The table lists the work function and density of states near the Fermi level of 15 films that contain silicon, calculated with PBEsol in GPAW 26.7.0.

| crystal | crystal structure | film | work function (eV) | DOS within 0.2 eV of the Fermi level (states/eV per atom) |
|---|---|---|---|---|
| TiTaSi4(110) | C2/m | 6.8 Å | 3.718 | 0.654 |
| CoSi2(111) | fluorite | 15.3 Å | 5.151 | 0.458 |
| TiNbNi2Si4(100) | – | 8 Å, Nb at the surface | 4.445 | 0.525 |
| Hf2SiSn(010) | P2_1/m | 3.9 Å | 4.338 | 0.879 |
| Ni3IrSi4(001) | – | 11 Å, Ir at the surface | 4.735 | 0.368 |
| Ti2CoPtSi2(010) | P2_1/m | 5.6 Å | 4.643 | 0.960 |
| TiSi2(100) | Fddd | 9.5 Å | 3.987 | 0.557 |
| CoNiSiGe(010) | Pmc2_1 | 17.5 Å | 4.393 | 0.356 |
| TaPtSi2(100) | Pmn2_1 | 5.2 Å | 4.786 | 0.534 |
| Ti2Ni2SiGe(100) | Pmn2_1 | 7.3 Å | 4.500 | 1.028 |
| CoIrSi4(11-20) | R-3m | 7.7 Å | 4.951 | 0.498 |
| CaSi(100) | – | 11 Å, Ca at the surface | 3.543 | 0.543 |
| MnCoSi(010) | Pnma | 5.4 Å | 4.757 | 0.750 |
| NiSi(001) | – | 8 Å, Ni at the surface | 4.469 | 0.429 |
| VCoSi(100) | Pnma | 8.9 Å | 4.887 | 0.812 |

Across these entries, work function and density of states near the Fermi level vary without a clear connection. Averaged over the 6 crystals that contain cobalt, the work function is 4.797 eV. The remaining crystals average 4.280 eV. Ti2Ni2SiGe(100) and NiSi(001) have nearly the same work function (4.500 eV and 4.469 eV) but clearly different density of states near the Fermi level: 1.028 states/eV per atom against 0.429 states/eV per atom. The work function ranges from 3.543 eV for CaSi(100) to 5.151 eV for CoSi2(111).